Calculated formation energy and minimum optical phonon frequency of crystals that contain oxygen

For this exercise we take 8 crystals that contain oxygen and tabulate their formation energy and minimum optical phonon frequency. Every value was calculated with PBE, using CP2K.

\begin{tabular}{lrr}
\hline
crystal & formation energy (eV/atom) & min. optical phonon at Γ (cm⁻¹) \\
\hline
ZnTeO4 (F-43m) & -0.58 & -137.80 \\
GaBi3O6 (R3) & -1.10 & 78.00 \\
AlGaHg2O4 (P-3m1) & -1.43 & -86.09 \\
TiIrO4 (P2\_1/c) & -1.72 & -106.78 \\
SnSiO4 (P6\_3mc) & -1.77 & -145.73 \\
AlAgO2 (R-3m) & -1.95 & 92.74 \\
TiO2 (P3\_221) & -2.98 & -26.47 \\
KLaZrTiO6 (P2/m) & -3.06 & -271.81 \\
\hline
\end{tabular}

The formation energy does not follow the minimum optical phonon frequency in any obvious way here. Of all the crystals listed, AlAgO2 has the highest minimum optical phonon frequency (92.74 cm⁻¹) and KLaZrTiO6 the lowest (-271.81 cm⁻¹).

If any of the tabulated phonon frequencies is negative, we conclude that the structure is not stable in this form, since a negative value here represents an imaginary frequency.